# Crystals that contain aluminium: mean nearest-neighbour distance and maximum zone-centre phonon frequency without LO shift

We calculated the mean nearest-neighbour distance and maximum zone-centre phonon frequency without LO shift of 10 crystals that contain aluminium with PBEsol, using the unnamed code, and collected the results in the table.

| crystal | structure | mean nearest-neighbour distance (Å) | max. phonon at Γ, no LO shift (cm⁻¹) |
|---|---|---|---|
| Sc2AlInO6 | R3 | 1.9783 | 644.5 |
| ScAl2 | cubic Laves | 2.8141 | 474.3 |
| Al2GaInP4 | P3m1 | 2.3847 | 439.9 |
| Al2Re | P6_3/mmc | 2.5249 | 439.8 |
| Y6Al2N | Fm-3m | 2.5550 | 422.6 |
| Al5Ni | I4/mcm | 2.5180 | 415.4 |
| MgAlSi | P4/nmm | 2.6266 | 362.5 |
| GaAlAs2 | Pmc2_1 | 2.4497 | 359.4 |
| AlGa2InSb4 | Pmm2 | 2.6779 | 319.6 |
| AlNiCu2 | F-43m | 2.4686 | 315.4 |

In this table, maximum zone-centre phonon frequency without LO shift and mean nearest-neighbour distance show no clear relation. The largest mean nearest-neighbour distance in the table belongs to ScAl2 (2.8141 Å), the smallest to Sc2AlInO6 (1.9783 Å).